# Films that contain tantalum: density of states near the Fermi level and work function

Using CP2K 2026.2 with PBEsol, we calculated the density of states near the Fermi level and work function of 13 films that contain tantalum. The table summarises these values. All structures had first been relaxed with r2SCAN, and the calculations were then done on those structures.

| crystal | crystal structure | film | DOS within 0.2 eV of the Fermi level (states/eV per atom) | work function (eV) |
|---|---|---|---|---|
| TaSi2C3(11-20) | P3m1 | 7.0 Å | 0.355 | 4.3 |
| Zr2TaC3(10-10) | P-3m1 | 11.2 Å | 0.391 | 3.8 |
| Ta2NbP3(10-10) | P-62m | 14.8 Å | 0.396 | 4.4 |
| Ta5NbC3N3(010) | Amm2 | 9.1 Å | 0.428 | 4.5 |
| Ta2MoCN2(010) | Amm2 | 13.6 Å | 0.452 | 4.5 |
| HfTa2NbC4(010) | C2/m | 4.8 Å | 0.539 | 4.2 |
| Ta2N(11-20) | P-31m | 10.5 Å | 0.567 | 3.9 |
| TaMoC2(11-20) | P-6m2 | 7.4 Å | 0.590 | 4.2 |
| Ta2AlC(11-20) | P6_3/mmc | 7.7 Å | 0.667 | 4.0 |
| Hf2TaSi2(100) | P4/mbm | 10.2 Å | 0.748 | 4.1 |
| Ti2TaBi(110) | P4/mmm | 9.8 Å | 0.977 | 4.4 |
| TaW(110) | Cmme | 9.2 Å | 0.991 | 4.2 |
| Ta2WMo2(010) | Fmmm | 4.6 Å | 1.218 | 4.8 |

For this set of crystals, the work function and the density of states near the Fermi level vary without any clear link between them.